The following table holds 10 crystals that contain silicon together with their formation energy and density of states near the Fermi level, all calculated by me with r2SCAN in VASP 6.6.1.

| crystal | structure | formation energy (eV/atom) | DOS within 0.2 eV of the Fermi level (states/eV per atom) |
|---|---|---|---|
| CoSi | P6_3/mmc | 0.2267 | 0.809 |
| ThGaSi | I-4m2 | -0.6526 | 0.645 |
| Ru4SiC3 | R3 | 0.3842 | 0.489 |
| TiTaSi2 | Cmmm | -0.3683 | 0.461 |
| ZrSiS4 | R-3m | -0.5976 | 0.461 |
| ThSi2 | P6/mmm | -0.6278 | 0.461 |
| CoNiSi2 | Pmn2_1 | -0.4630 | 0.294 |
| NbW2Si5Sn | Cm | -0.1667 | 0.277 |
| NiPdSi2 | Pmm2 | -0.3856 | 0.268 |
| Cs4Si3S3 | Fmm2 | -0.6304 | 0.255 |

In this table CoSi has the highest density of states near the Fermi level, 0.809 states/eV per atom, and Cs4Si3S3 the lowest, 0.255 states/eV per atom. Sorting the crystals by formation energy does not bring their density of states near the Fermi level into any recognisable order.